We report calculated gap between filled and empty levels and maximum shift of a host atom for 6 point defects in crystals that contain yttrium. Calculations used LDA in the unnamed code.

```
crystal   crystal structure                                            defect  gap between filled and empty levels (eV)  max. shift of a host atom (Å)
YBiTeO2                I4mm                  Y interstitial, cell of 26 atoms                                     0.000                          2.102
YInCdO4                 R3m                      In vacancy, cell of 27 atoms                                     0.000                          0.408
Y2O3                   R-3c                 Li interstitial, cell of 31 atoms                                     0.076                          0.347
Y2ScAlN4               R-3m               Al-on-Sc antisite, cell of 32 atoms                                     0.245                          0.044
YAl3O6                   R3         O vacancy (4-fold site), cell of 39 atoms                                     2.248                          0.146
La3YO6                   Cm  Y-on-La antisite (site 2 of 3), cell of 30 atoms                                     3.777                          0.130
```

A larger maximum shift of a host atom is mostly accompanied by a smaller gap between filled and empty levels. Compared with the Al-on-Sc antisite in Y2ScAlN4, the O vacancy in YAl3O6 has a larger maximum shift of a host atom (0.146 Å against 0.044 Å), while its gap between filled and empty levels is larger (2.248 eV against 0.245 eV).